For each of 11 crystals that contain molybdenum, we calculated the mean nearest-neighbour distance, elastic constant C33, density and elastic constant C44 with rVV10, using the unnamed plane-wave code, and the results are collected in the table below.

```
crystal,mean nearest-neighbour distance (Å),C33 (GPa),density (g/cm³),C44 (GPa)
NbMoS4 (P-6m2),2.4697,60,4.55,9.0
HfMoS4 (P-6m2),2.5109,52,5.45,7.2
Hf3MoS8 (P-3m1),2.5394,47,5.68,12.2
TiMoTe4 (P-6m2),2.7908,46,6.59,11.3
WMoSe2S2 (P-6m2),2.5045,56,6.98,14.1
Mo3Te5Se (R3),2.6254,37,7.11,11.7
MoTe2 (P6_3/mmc),2.7651,50,7.31,16.3
WMoTe2S2 (P-6m2),2.6075,54,7.46,15.3
WMo3Te8 (P-6m2),2.7659,50,7.77,16.5
WMoTe4 (P-3m1),2.7666,50,8.22,16.8
W2MoO6 (P3m1),2.0626,66,8.87,13.6
```

Of all the crystals in the table, WMoTe4 has the highest elastic constant C44, at 16.8 GPa, and HfMoS4 the lowest elastic constant C44, at 7.2 GPa. A higher density and a higher elastic constant C44 tend to go together in these crystals, even if not every crystal fits the pattern. One exception is worth pointing out: W2MoO6 has a higher density than MoTe2 (8.87 g/cm³ against 7.31 g/cm³), but its elastic constant C44 is lower, 13.6 GPa compared with 16.3 GPa. Averaged over the 5 crystals that contain tungsten, the elastic constant C44 is 15.3 GPa. For the remaining crystals the average is 11.3 GPa.